Formation energy and Drude plasma energy of crystals of space group Immm

The table below lists 17 crystals of space group Immm with their formation energy and Drude plasma energy. All values were calculated with PBEsol in VASP.

```
crystal,formation energy (eV/atom),Drude plasma energy (eV)
Cu2Ag,0.09,8.6
Zr2HfN3,-1.98,8.2
ZnCd3,0.05,7.6
Ni2Pt,-0.06,6.3
TiNb2C3,-0.77,6.1
Hf3C2N,-1.41,5.7
Hf2TaC3,-0.95,5.7
CoMo3,0.18,5.7
Pd2Mo,-0.14,5.6
Ti2TaC3,-0.90,5.5
LaY2Se3,-1.90,5.5
Ti3C2N,-1.30,5.3
Hf2InN3,-1.08,5.1
Hf2AlSi2,-0.70,4.4
Zr2VC3,-0.66,4.3
PdW2B2,-0.26,3.6
Nb2CoSi2,-0.77,3.6
```

Looking at the formation energy column, the values range from -1.98 eV/atom for Zr2HfN3 up to 0.18 eV/atom for CoMo3. If you sort the crystals by Drude plasma energy, the formation energy does not rise or fall in any clear pattern. Hf3C2N has a Drude plasma energy of 5.7 eV and Pd2Mo one of 5.6 eV, nearly the same. The formation energy, however, comes out as -1.41 eV/atom for Hf3C2N and -0.14 eV/atom for Pd2Mo.